# The ionisation energy and band gap of films with (100) faces that contain tellurium

The table below lists the ionisation energy and band gap of 6 films with (100) faces that contain tellurium. I calculated all values with WC in GPAW. All structures come from an earlier relaxation with r2SCAN.

```
crystal         crystal structure    film  ionisation energy (eV)  band gap (eV)
Cd2TeSe(100)               P4/nmm   4.2 Å                     4.8          0.745
MgZn2Te3(100)                Imm2   6.5 Å                     5.4          1.860
Cd3TeSeS(100)                Imm2   6.5 Å                     5.4          1.206
Zn4TeSe2S(100)              I-42m  14.2 Å                     4.7          0.707
MgHg2Te3(100)               I-4m2   9.2 Å                     5.2          1.025
Pb4Te3S(100)                 C2/m  21.8 Å                     5.1          0.711
```

Averaged over the 3 crystals that contain selenium, the ionisation energy is 5.0 eV, compared with 5.2 eV for the remaining crystals. As a tendency, the band gap and the ionisation energy rise together in this table. Compare Cd2TeSe(100) with Pb4Te3S(100). Although Cd2TeSe(100) has the larger band gap, 0.745 eV against 0.711 eV, its ionisation energy of 4.8 eV is lower than that of Pb4Te3S(100), 5.1 eV.